This entry gives maximum atomic spin moment and mean nearest-neighbour distance for 13 crystals of space group R-3m. The values come from PBE calculations in the unnamed plane-wave code.

```
crystal     max. spin moment of an atom (μB)  mean nearest-neighbour distance (Å)
FeO                                     3.27                               2.1449
Mn3SnN                                  2.31                               2.1479
Mn3SnP                                  2.67                               2.3420
AlInFe2Co4                              2.77                               2.4404
Cr3AlCd2S8                              2.71                               2.4406
Mn3SnAs                                 2.62                               2.4528
Co5Ag2                                  1.80                               2.4917
ZnNi4                                   0.62                               2.4949
Co5Pd2                                  1.86                               2.4988
Co3Cu3Sn2                               1.50                               2.5346
AlCoCu2                                 1.72                               2.5768
CoRu                                    1.44                               2.5863
CoIr                                    1.63                               2.6049
```

A larger maximum atomic spin moment mostly goes with a smaller mean nearest-neighbour distance in this table. Compare Cr3AlCd2S8 with Mn3SnN. Cr3AlCd2S8 has the larger maximum atomic spin moment (2.71 μB against 2.31 μB), but its mean nearest-neighbour distance is larger (2.4406 Å against 2.1479 Å). For Mn3SnN 2.31 μB, Mn3SnP 2.67 μB, Mn3SnAs 2.62 μB, only one element differs, going down its group. The maximum atomic spin moment is not monotonic along the series.